Table of mean nearest-neighbour distance and longitudinal speed of sound for crystals that contain platinum

For 11 crystals that contain platinum, mean nearest-neighbour distance and longitudinal speed of sound were computed at the PET-OMAD-S level with UPET 0.3.1, as listed below.

| crystal | mean nearest-neighbour distance (Å) | longitudinal speed of sound (km/s) |
|---|---|---|
| PdPt3Ge4 (Pm) | 2.4841 | 4.19 |
| PdPtSe4 (Pca2_1) | 2.5271 | 3.79 |
| ZrPtSn2Se8 (C2/m) | 2.5901 | 2.97 |
| Pt2SiGe (Pmn2_1) | 2.4591 | 4.40 |
| PtPb (NiAs type) | 2.7883 | 2.89 |
| ZnPt6Sn (Fm-3m) | 2.7839 | 4.15 |
| InPt5P (P4/mmm) | 2.5304 | 4.19 |
| Pt4Si3Ge (Cmc2_1) | 2.4289 | 4.52 |
| Pt3Ru (Cu3Au type) | 2.7408 | 4.70 |
| LuScPt2Bi2 (R3m) | 2.7933 | 3.60 |
| PtAs2 (Pa-3) | 2.4509 | 4.80 |

PtAs2 has the highest longitudinal speed of sound in the table, 4.80 km/s, and PtPb the lowest, 2.89 km/s. Where the mean nearest-neighbour distance is larger, the longitudinal speed of sound is usually lower. Counterexample: Pt3Ru, mean nearest-neighbour distance 2.7408 Å, longitudinal speed of sound 4.70 km/s, against PdPt3Ge4, mean nearest-neighbour distance 2.4841 Å, longitudinal speed of sound 4.19 km/s. The mean nearest-neighbour distance is larger for Pt3Ru, the longitudinal speed of sound higher. The mean nearest-neighbour distance barely differs between PtPb (2.7883 Å) and ZnPt6Sn (2.7839 Å). The longitudinal speed of sound does: 2.89 km/s against 4.15 km/s.